This table contains 8 crystals of space group Pmn2_1. Their maximum zone-centre phonon frequency without LO shift and volume per atom were computed in UPET with PET-MAD-S 1.6.

```
crystal,"max. phonon at Γ, no LO shift (cm⁻¹)",volume per atom (Å³)
VWCN,739.2,9.575
AgBiF4,395.3,14.227
TiPdSi2,379.2,14.255
Pt2SiGe,372.0,15.795
TiPtGe2,297.4,16.716
HfPtGe2,242.6,18.016
ZrPtGe2,241.8,17.990
ZrTiSn2,232.0,21.780
```

A tendency is seen for the maximum zone-centre phonon frequency without LO shift to fall as the volume per atom rises: a larger volume per atom mostly goes with a lower maximum zone-centre phonon frequency without LO shift. One exception is given by HfPtGe2, whose volume per atom (18.016 Å³) is larger than that of ZrPtGe2 (17.990 Å³) while its maximum zone-centre phonon frequency without LO shift (242.6 cm⁻¹) is higher than that of ZrPtGe2 (241.8 cm⁻¹). Of all entries, VWCN has the highest maximum zone-centre phonon frequency without LO shift, at 739.2 cm⁻¹, while ZrTiSn2 has the lowest, at 232.0 cm⁻¹. The 4 crystals that contain germanium have a mean maximum zone-centre phonon frequency without LO shift of 288.4 cm⁻¹. For the others, the mean is 436.4 cm⁻¹. No monotonic trend of the maximum zone-centre phonon frequency without LO shift is found down the group in the series TiPtGe2 297.4 cm⁻¹, ZrPtGe2 241.8 cm⁻¹, HfPtGe2 242.6 cm⁻¹.